Films that contain vanadium: density of states near the Fermi level and surface energy

Below you find the density of states near the Fermi level and surface energy of 19 films that contain vanadium. None of these values were measured. They were calculated with r2SCAN in the unnamed code.

```
crystal          crystal structure    film  DOS within 0.2 eV of the Fermi level (states/eV per atom)  surface energy (J/m²)
VNi3(100)                   I4/mmm   3.5 Å                                                       1.45                   2.91
V8Au(101)                   I4/mmm   8.7 Å                                                       1.32                   2.70
V2CoRuGe2(100)              Pmn2_1   5.7 Å                                                       0.89                   1.97
VMoC(100)                    I-4m2   8.3 Å                                                       0.87                   2.27
V2C(11-20)               CdI2 type   4.3 Å                                                       0.82                   3.54
VMoN2(11-20)              P6_3/mmc   5.6 Å                                                       0.78                   2.75
VSn2(010)                     Fddd   7.1 Å                                                       0.68                   1.11
Nb2V2CN3(100)                 Imm2   7.2 Å                                                       0.62                   3.01
ScNb2VB4(010)                 Amm2   6.6 Å                                                       0.61                   3.30
V5S4(101)                     I4/m   5.9 Å                                                       0.61                   1.60
VSi2(11-20)                 P6_222   9.8 Å                                                       0.59                   2.32
TaV2MoC4(010)                 C2/m   7.5 Å                                                       0.57                   3.14
VAl3(100)                   I4/mmm   9.4 Å                                                       0.56                   2.10
V2Ru3Ge2(11-20)                R3m  10.4 Å                                                       0.48                   2.27
HfVN2(11-20)                 P-6m2   8.9 Å                                                       0.47                   2.15
V3Al2WC2(11-20)               P3m1   4.4 Å                                                       0.42                   2.78
Ta2VC3(100)                   Immm   9.2 Å                                                       0.40                   3.34
VB2(10-11)                  P6/mmm  11.7 Å                                                       0.34                   2.15
VO2(101)                  P4_2/mnm  11.9 Å                                                       0.32                   0.96
```

Which crystal has the highest density of states near the Fermi level? The answer is VNi3(100), with 1.45 states/eV per atom. The lowest density of states near the Fermi level is found for VO2(101), with 0.32 states/eV per atom. The surface energy does not rise or fall in any clear way with the density of states near the Fermi level. For these crystals, the two seem unrelated. TaV2MoC4(010) and VAl3(100) make an instructive pair. The density of states near the Fermi level is 0.57 states/eV per atom for TaV2MoC4(010) and 0.56 states/eV per atom for VAl3(100). The surface energy, however, is 3.14 J/m² for TaV2MoC4(010) and 2.10 J/m² for VAl3(100).